Calculated bulk modulus, Young's modulus, density and maximum zone-centre phonon frequency without LO shift of crystals of four elements

Using MACE 0.3.16 at the MACE-MPA-0 level, we obtain the bulk modulus, Young's modulus, density and maximum zone-centre phonon frequency without LO shift of 13 crystals of four elements, listed in the table.

```
crystal       structure  bulk modulus (GPa)  Young's modulus (GPa)  density (g/cm³)  max. phonon at Γ, no LO shift (cm⁻¹)
Al3SbAsP           Imm2                  74                   87.3              3.5                                374.40
Sc2CdSnO6         P-6m2                 111                   56.6              5.1                                605.59
YTlSeS              R3m                  36                   54.2              5.9                                219.82
NaLiTa2O6          Cmmm                 144                  251.5              6.8                                895.72
Co3PdSi3Ge           Pm                 164                  191.4              7.1                                372.85
GeSnBi4Te8         C2/m                  37                   23.3              7.4                                130.73
Mn2CoAgSb2          R3m                  86                   70.2              7.4                                240.31
HfTi2Nb2N5          R3m                 282                  322.3              8.3                                543.87
NiPd2RuGe4           Pm                 123                  118.8              8.9                                228.12
TiTaNbN3           I4mm                 285                  266.5              9.6                                527.90
HfNb2CN2          P-3m1                 268                  317.8              9.8                                514.78
TaCo3Ru3Mo         P4mm                 250                  304.3             11.8                                215.46
Ta3Co5Rh2Ru2       Pmm2                 261                  318.4             12.8                                225.61
```

In most cases a higher density comes with a higher bulk modulus. GeSnBi4Te8 departs from this tendency. Its density is higher than that of Sc2CdSnO6 (7.4 g/cm³ against 5.1 g/cm³), but its bulk modulus is lower (37 GPa against 111 GPa).